### Calculated mean nearest-neighbour distance, formation energy and density for crystals that contain tellurium

The table lists mean nearest-neighbour distance, formation energy and density for 12 crystals that contain tellurium. All values were calculated at the rev-vdW-DF2 level with VASP 6.6.1.

| crystal | structure | mean nearest-neighbour distance (Å) | formation energy (eV/atom) | density (g/cm³) |
|---|---|---|---|---|
| ReMoTe2SeS | P3m1 | 2.5581 | -0.25 | 8.3 |
| Ca2Si2Te3S3 | C2/m | 2.5436 | -0.83 | 4.2 |
| Sn2TeSe | P4mm | 3.0556 | 0.08 | 6.7 |
| InGe2BiTe5 | P-3m1 | 2.9515 | -0.16 | 6.7 |
| HfPtTeSe3 | Pm | 2.5879 | -0.73 | 8.6 |
| In2GeSnTe5 | R3m | 2.9494 | -0.23 | 6.4 |
| GeSb2Te3Se | Pm | 2.9257 | -0.14 | 6.2 |
| Cu2HgPbTe4 | I-42m | 2.6631 | -0.05 | 6.9 |
| Sb4Te3Se3 | Cm | 2.9455 | -0.21 | 6.1 |
| TaMo3Te6S2 | P-6m2 | 2.6529 | -0.39 | 7.6 |
| HgSnTeS | Amm2 | 2.8132 | -0.21 | 7.5 |
| BiSb5Te7Se2 | Cm | 2.9971 | -0.17 | 6.5 |

The mean nearest-neighbour distance tends to follow the formation energy. Higher values of one mostly come with higher values of the other. Cu2HgPbTe4 and In2GeSnTe5 go against this tendency. Cu2HgPbTe4 has the higher formation energy (-0.05 eV/atom against -0.23 eV/atom), but its mean nearest-neighbour distance is smaller (2.6631 Å against 2.9494 Å). The formation energy ranges from -0.83 eV/atom for Ca2Si2Te3S3 to 0.08 eV/atom for Sn2TeSe.